So we have 9 crystals that contain mercury. For each, the table shows the density, volume per atom and minimum optical phonon frequency, calculated with PBEsol. The code was GPAW.

```
crystal     structure  density (g/cm³)  volume per atom (Å³)  min. optical phonon at Γ (cm⁻¹)
CdHg2Te3         P3m1             7.23                  34.3                               20
Zn3HgSeS3        P3m1             5.53                  21.5                               22
LaHg2          P6/mmm            11.84                  25.3                               48
Li3Hg           Fm-3m             5.38                  17.1                              171
HgSnS2         P4/mmm             7.31                  21.8                               42
HgS            P6_3mc             7.54                  25.6                               22
Cd2HgTe3         P3m1             6.57                  34.1                               21
ZnHgSe2           R3m             6.90                  25.5                               31
Cu2HgSiTe4      I-42m             6.58                  27.3                               36
```

The minimum optical phonon frequency runs from 20 cm⁻¹ for CdHg2Te3 up to 171 cm⁻¹ for Li3Hg. The minimum optical phonon frequency and the volume per atom mostly pull in opposite directions. The crystals with the higher minimum optical phonon frequency tend to have the smaller volume per atom. The trend isn't perfect. Compare Cu2HgSiTe4 with Zn3HgSeS3. Minimum optical phonon frequency: 36 cm⁻¹ and 22 cm⁻¹. Volume per atom: 27.3 Å³ and 21.5 Å³. So Cu2HgSiTe4 has the higher minimum optical phonon frequency, but its volume per atom is larger.